**Calculated gap between filled and empty levels and defect formation energy of point defects in crystals that contain thorium**

In this table, 10 point defects in crystals that contain thorium appear with their gap between filled and empty levels and defect formation energy. None of the numbers were measured. All were calculated with PBEsol in the unnamed plane-wave code.

```
crystal,crystal structure,defect,gap between filled and empty levels (eV),defect formation energy (eV)
ThNa2F6,P-62m,"O interstitial, cell of 28 atoms",3.54,2.42
ThCl4,I4_1/amd,"H interstitial, cell of 31 atoms",0.08,2.45
ThSeO,P4/nmm,"H interstitial, cell of 25 atoms",0.00,1.68
ThHf2O6,P-31m,"O vacancy, cell of 26 atoms",1.04,6.83
ThSiO4,I4_1/amd,"Th vacancy, cell of 35 atoms",0.00,19.30
ThCs2Cl6,P-3m1,"Cl vacancy, cell of 26 atoms",0.35,4.35
Th2SiGeO8,I-4m2,"Si vacancy, cell of 47 atoms",0.05,15.60
ThSO,P4/nmm,"Cu interstitial, cell of 25 atoms",0.00,1.78
Th2SeN2,I4/mmm,"Se vacancy, cell of 24 atoms",0.38,4.33
Th2CeO6,Immm,"O vacancy (next to 2 Ce and 2 Th), cell of 35 atoms",0.00,4.48
```

Sorting the entries by gap between filled and empty levels does not put them in any recognisable order of defect formation energy.

Each defect is neutral, with its energy given for atoms exchanged with the pure elements.